## Results for crystals that contain ruthenium: minimum optical phonon frequency and transverse speed of sound

The table lists the minimum optical phonon frequency and transverse speed of sound of 16 crystals that contain ruthenium, calculated with PET-MAD-S 1.6 in UPET.

| crystal | min. optical phonon at Γ (cm⁻¹) | transverse speed of sound (km/s) |
|---|---|---|
| RuWMo2 (Heusler) | 89 | 2.202 |
| RuBi2 (Pnnm) | 67 | 2.265 |
| NbAgRu2 (Heusler) | 135 | 2.320 |
| RuWGe2 (Heusler) | 129 | 2.345 |
| TaNbRuC (P-6m2) | 35 | 2.614 |
| TiTaRu2 (Heusler) | 158 | 2.685 |
| PdRuSiGe (P2_1) | 82 | 2.841 |
| RuWN (P4/nmm) | 77 | 2.884 |
| TaRuP2 (Pmm2) | 106 | 3.078 |
| RuAs4 (P2_1/c) | 108 | 3.226 |
| PtRu9 (P-6m2) | 45 | 3.242 |
| NbPtRu2 (P4/mmm) | 111 | 3.265 |
| Ru3WO8 (P2/m) | −37 | 3.306 |
| Ru2SnSeS2 (Pc) | 107 | 3.363 |
| Ru3WO8 (Pmmm) | −42 | 3.446 |
| Al7Ru (Cmmm) | 114 | 3.701 |

In this table, the transverse speed of sound and the minimum optical phonon frequency are not related in any clear way. Ru3WO8 (P2/m) and Ru2SnSeS2 have nearly the same transverse speed of sound, 3.306 km/s and 3.363 km/s, but clearly different minimum optical phonon frequency: −37 cm⁻¹ against 107 cm⁻¹.

In the table, an imaginary phonon frequency is given as a negative number. A mode of this kind means that the structure, as given, is unstable.